## Table of work function, mean nearest-neighbour distance and density of states near the Fermi level for films that contain silver

The work function, mean nearest-neighbour distance and density of states near the Fermi level shown here were obtained from PBEsol calculations in VASP for 16 films that contain silver.

```
crystal	crystal structure	film	work function (eV)	mean nearest-neighbour distance (Å)	DOS within 0.2 eV of the Fermi level (states/eV per atom)
Ni2AgMo3(110)	–	11 Å, Ag at the surface	4.8	2.5452	0.79
Sc2CdAgGe2(10-10)	–	8 Å, Cd at the surface	4.3	2.6937	0.72
Ca2ZnAg(010)	Amm2	4.0 Å	2.9	2.8188	0.69
NaLaZn2Ag2(010)	Cm	9.3 Å	3.5	2.7441	0.67
AgW2(110)	–	13 Å, Ag at the surface	4.6	2.7085	0.64
CaAg(100)	Cmcm	6.1 Å	3.3	2.9338	0.57
ScAlCdAg(110)	F-43m	9.4 Å	4.2	2.8340	0.51
Li3Ag(0001)	P6_3/mmc	11.6 Å	3.5	2.7313	0.51
Al4Ag3(11-20)	R3m	5.8 Å	4.2	2.6041	0.46
AlAg(11-20)	R-3m	8.8 Å	4.4	2.7159	0.42
Al2CuAg(110)	P4mm	7.9 Å	4.4	2.6159	0.38
Zn3Ag2(10-10)	–	12 Å, Ag at the surface	4.8	2.6523	0.34
Mg2Ag(001)	–	10 Å, Mg at the surface	3.4	2.8125	0.32
InAgSn(11-20)	P3m1	6.9 Å	4.1	2.7854	0.32
CuAg(11-20)	P3m1	6.9 Å	4.4	2.5169	0.29
AgAu2(0001)	CdI2 type	21.1 Å	5.1	2.8627	0.28
```

I looked for a link between work function and density of states near the Fermi level but found none that was clear in these data. The highest density of states near the Fermi level in the table was found for Ni2AgMo3(110), at 0.79 states/eV per atom, while the lowest density of states near the Fermi level was that of AgAu2(0001), at 0.28 states/eV per atom.